### Minimum direct gap and mean nearest-neighbour distance of films with (110) faces

For 10 films with (110) faces I calculated the minimum direct gap and mean nearest-neighbour distance with HSE06, running the calculations in the unnamed plane-wave code. The table lists the results.

```
crystal	crystal structure	film	minimum direct gap (eV)	mean nearest-neighbour distance (Å)
SiO2(110)	rutile	8.9 Å	5.6	1.725
TiO2(110)	Pbcn	7.0 Å	4.7	1.813
AlWO4(110)	C2/m	9.7 Å	2.2	1.852
HfO2(110)	Pca2_1	7.2 Å	5.3	2.016
ZrO2(110)	P2_1/c	10.9 Å	5.3	2.036
GaAlAs2(110)	I-42d	18.0 Å	2.0	2.447
La2SeNF(110)	C2/m	11.4 Å	3.1	2.455
HgZnTe2(110)	I-42d	11.1 Å	1.7	2.671
AuSbTe(110)	C2/c	4.2 Å	1.1	2.695
GeSn4Te5(110)	I4	13.9 Å	1.2	2.912
```

I find the largest mean nearest-neighbour distance for GeSn4Te5(110) (2.912 Å) and the smallest mean nearest-neighbour distance for SiO2(110) (1.725 Å). I see a tendency for crystals with a larger minimum direct gap to have a smaller mean nearest-neighbour distance, with some exceptions. ZrO2(110) has a larger minimum direct gap than AlWO4(110) (5.3 eV against 2.2 eV), yet its mean nearest-neighbour distance is larger (2.036 Å against 1.852 Å).